### Crystals with the antifluorite structure and their calculated minimum direct gap and volume per atom

Below, minimum direct gap and volume per atom for 6 crystals with the antifluorite structure. All of it was calculated in SIESTA at the PBEsol+D3 level.

| crystal | minimum direct gap (eV) | volume per atom (Å³) |
|---|---|---|
| Rb2Te | 2.32 | 48.6 |
| Na2Te | 2.21 | 30.7 |
| Li2Se | 3.55 | 17.1 |
| Li2S | 4.35 | 14.8 |
| Li2Te | 3.29 | 21.8 |
| K2Te | 2.39 | 43.2 |

A larger minimum direct gap usually comes with a smaller volume per atom here, with some exceptions. The trend fails for Rb2Te and Na2Te. Rb2Te leads in minimum direct gap, 2.32 eV to 2.21 eV, and yet its volume per atom of 48.6 Å³ is larger than the 30.7 Å³ of Na2Te. Looking at volume per atom, the range runs from 14.8 Å³ for Li2S up to 48.6 Å³ for Rb2Te.